Table of mean nearest-neighbour distance, maximum zone-centre phonon frequency without LO shift and minimum optical phonon frequency for crystals that contain chlorine

The following table gives the mean nearest-neighbour distance, maximum zone-centre phonon frequency without LO shift and minimum optical phonon frequency of 12 crystals that contain chlorine. The values are results of SevenNet-0+D3(BJ) calculations carried out in SevenNet 0.13.0.

```
crystal              structure  mean nearest-neighbour distance (Å)  max. phonon at Γ, no LO shift (cm⁻¹)  min. optical phonon at Γ (cm⁻¹)
NaMgHCl2                  P2/m                               2.3179                                  1958                            41.61
MgB2Cl8                  P-3m1                               1.9059                                   748                           -46.67
Zn2NCl                    P3m1                               2.0608                                   542                            58.35
Cu2WP2Cl2                 Fmm2                               2.2776                                   528                            48.66
Bi4BrCl3O4                Amm2                               2.5766                                   477                            58.79
LiAgAu2Cl8                 P-1                               2.3727                                   321                            18.80
PrBiS2Cl2                 P4mm                               2.7465                                   310                           -89.77
MgZnCl4                   P2/m                               2.4660                                   280                            87.81
MgZnCl4                   C2/m                               2.4677                                   277                            89.92
CaZnCl4                   P2/m                               2.5104                                   276                            68.98
Cs2Cu2Br3Cl3                Cm                               2.6792                                   222                            28.00
CsCdCl3       cubic perovskite                               2.8586                                   210                            42.97
```

NaMgHCl2 shows the highest maximum zone-centre phonon frequency without LO shift in the table (1958 cm⁻¹), CsCdCl3 the lowest (210 cm⁻¹). The mean nearest-neighbour distance and the maximum zone-centre phonon frequency without LO shift broadly run against each other: crystals whose mean nearest-neighbour distance is larger mostly have a lower maximum zone-centre phonon frequency without LO shift.

An exception is Bi4BrCl3O4: its mean nearest-neighbour distance is larger than that of MgZnCl4 (P2/m) (2.5766 Å against 2.4660 Å), yet its maximum zone-centre phonon frequency without LO shift is higher (477 cm⁻¹ against 280 cm⁻¹). A further exception is PrBiS2Cl2: its mean nearest-neighbour distance of 2.7465 Å is larger than the 2.5104 Å of CaZnCl4, yet its maximum zone-centre phonon frequency without LO shift of 310 cm⁻¹ is higher than the 276 cm⁻¹ of CaZnCl4. A mean maximum zone-centre phonon frequency without LO shift of 816 cm⁻¹ is found for the 4 crystals that contain magnesium, and of 361 cm⁻¹ for the rest.

Any negative phonon frequency in the table is to be read as an imaginary frequency. It indicates that the structure is unstable in this form.